# Transverse speed of sound, bulk modulus and density of states near the Fermi level for a set of crystals of two elements

Each row is one of 18 crystals of two elements. The columns give the transverse speed of sound, bulk modulus and density of states near the Fermi level. These were calculated in VASP 6.6.1 with optB88-vdW.

```
crystal     structure  transverse speed of sound (km/s)  bulk modulus (GPa)  DOS within 0.2 eV of the Fermi level (states/eV per atom)
ScN         rock salt                              6.14                 207                                                      0.018
TiN         rock salt                              5.95                 283                                                      0.434
ZrN         rock salt                              4.55                 255                                                      0.344
TiAl           P4/mmm                              4.16                 114                                                      0.907
NbGe2          I4/mmm                              3.70                 135                                                      0.331
TiNi3      Cu3Au type                              3.35                 194                                                      0.616
TaIr3      Cu3Au type                              3.14                 324                                                      0.373
MnRh        CsCl type                              2.91                 187                                                      0.849
Fe3As           Pm-3n                              2.81                 158                                                      0.713
ScCu        CsCl type                              2.73                  92                                                      0.689
YGa3       Cu3Au type                              2.36                  67                                                      0.420
ScCd        CsCl type                              2.36                  72                                                      1.101
Fe3As      Cu3Au type                              2.28                 125                                                      0.997
Ta3In          P4/mmm                              2.23                 155                                                      0.580
ScBi        rock salt                              2.07                  60                                                      0.194
YBi         rock salt                              2.05                  56                                                      0.146
LaBi        rock salt                              1.88                  50                                                      0.120
Ga2Au    antifluorite                              1.25                  67                                                      0.334
```

The transverse speed of sound and the bulk modulus tend to rise together. A higher transverse speed of sound mostly goes with a higher bulk modulus. TiAl is an exception. Its transverse speed of sound is higher than that of MnRh (4.16 km/s against 2.91 km/s). But its bulk modulus is lower: 114 GPa against 187 GPa. Consider ScBi 60 GPa, YBi 56 GPa, LaBi 50 GPa. One element goes down a group from each crystal to the next. The bulk modulus falls every time. The 3 crystals that contain nitrogen have a mean bulk modulus of 248 GPa. The others have a mean of 124 GPa.